The mean nearest-neighbour distance and minimum direct gap of crystals that contain scandium

Calculations with LDA in VASP give the mean nearest-neighbour distance and minimum direct gap for each of the 11 crystals that contain scandium in the table.

```
crystal     structure  mean nearest-neighbour distance (Å)  minimum direct gap (eV)
Y6ScInN8         C2/m                                 2.35                    0.633
La2ScGaO6      P4/mmm                                 2.09                    2.810
ScNbCo2Sb2        R3m                                 2.50                    1.199
LuScAs2O8       I-4m2                                 1.78                    3.742
Sc2GaN3          Immm                                 2.15                    1.603
ScInN2         Pna2_1                                 2.09                    2.288
LaLuScAlO6         R3                                 1.99                    4.577
ScGaN2         Pna2_1                                 1.96                    3.170
ScAl3N4          P3m1                                 1.90                    2.940
YScInN3          Cmmm                                 2.27                    0.427
YSc2AlO6           R3                                 1.97                    4.530
```

The largest mean nearest-neighbour distance belongs to ScNbCo2Sb2, at 2.50 Å. The smallest mean nearest-neighbour distance belongs to LuScAs2O8, at 1.78 Å. On the whole, the mean nearest-neighbour distance and the minimum direct gap move in opposite directions: where the mean nearest-neighbour distance is larger, the minimum direct gap is mostly smaller. The trend does not hold for LaLuScAlO6 and ScAl3N4. Although LaLuScAlO6 has the larger mean nearest-neighbour distance, 1.99 Å compared with 1.90 Å, its minimum direct gap of 4.577 eV is larger than that of ScAl3N4, 2.940 eV.